### A look at longitudinal speed of sound, minimum optical phonon frequency, Poisson's ratio and transverse speed of sound in crystals of three elements

For 10 crystals of three elements, the longitudinal speed of sound, minimum optical phonon frequency, Poisson's ratio and transverse speed of sound listed here come from calculations with r2SCAN, carried out in VASP.

```json
[
  {"crystal": "Cd3BN3", "structure": "P4/mmm", "longitudinal speed of sound (km/s)": 4.9, "min. optical phonon at Γ (cm⁻¹)": 55.9, "Poisson's ratio": 0.366, "transverse speed of sound (km/s)": 2.256},
  {"crystal": "ThSbTe", "structure": "P4/nmm", "longitudinal speed of sound (km/s)": 3.7, "min. optical phonon at Γ (cm⁻¹)": 54.8, "Poisson's ratio": 0.289, "transverse speed of sound (km/s)": 2.019},
  {"crystal": "SrMoO3", "structure": "cubic perovskite", "longitudinal speed of sound (km/s)": 7.2, "min. optical phonon at Γ (cm⁻¹)": 115.3, "Poisson's ratio": 0.305, "transverse speed of sound (km/s)": 3.824},
  {"crystal": "Cs2SnI6", "structure": "Fm-3m", "longitudinal speed of sound (km/s)": 1.9, "min. optical phonon at Γ (cm⁻¹)": 12.0, "Poisson's ratio": 0.273, "transverse speed of sound (km/s)": 1.089},
  {"crystal": "K4CdAs2", "structure": "R-3m", "longitudinal speed of sound (km/s)": 3.2, "min. optical phonon at Γ (cm⁻¹)": 36.5, "Poisson's ratio": 0.292, "transverse speed of sound (km/s)": 1.746},
  {"crystal": "AlB2Sb3", "structure": "Imm2", "longitudinal speed of sound (km/s)": 5.5, "min. optical phonon at Γ (cm⁻¹)": 73.7, "Poisson's ratio": 0.208, "transverse speed of sound (km/s)": 3.345},
  {"crystal": "LuNiBi", "structure": "half-Heusler", "longitudinal speed of sound (km/s)": 3.9, "min. optical phonon at Γ (cm⁻¹)": 131.0, "Poisson's ratio": 0.241, "transverse speed of sound (km/s)": 2.270},
  {"crystal": "GeSnO4", "structure": "F-43m", "longitudinal speed of sound (km/s)": 6.8, "min. optical phonon at Γ (cm⁻¹)": -132.8, "Poisson's ratio": 0.405, "transverse speed of sound (km/s)": 2.707},
  {"crystal": "GaBAs2", "structure": "P-4m2", "longitudinal speed of sound (km/s)": 6.1, "min. optical phonon at Γ (cm⁻¹)": 124.0, "Poisson's ratio": 0.204, "transverse speed of sound (km/s)": 3.712},
  {"crystal": "NbGaO4", "structure": "P2/c", "longitudinal speed of sound (km/s)": 7.5, "min. optical phonon at Γ (cm⁻¹)": 134.8, "Poisson's ratio": 0.329, "transverse speed of sound (km/s)": 3.765}
]
```

At one end of the range stands NbGaO4, whose minimum optical phonon frequency of 134.8 cm⁻¹ is the highest here. At the other end is GeSnO4, with -132.8 cm⁻¹. There is a general trend linking the two properties. Crystals whose minimum optical phonon frequency is higher mostly have a transverse speed of sound that is higher too. The trend does not always hold. ThSbTe has a higher minimum optical phonon frequency than GeSnO4 (54.8 cm⁻¹ against -132.8 cm⁻¹), yet its transverse speed of sound is lower: 2.019 km/s compared with 2.707 km/s.

A negative number in this table of phonon frequencies does not describe a real vibration at all. It stands for an imaginary frequency, and it shows that the structure is not stable in this arrangement.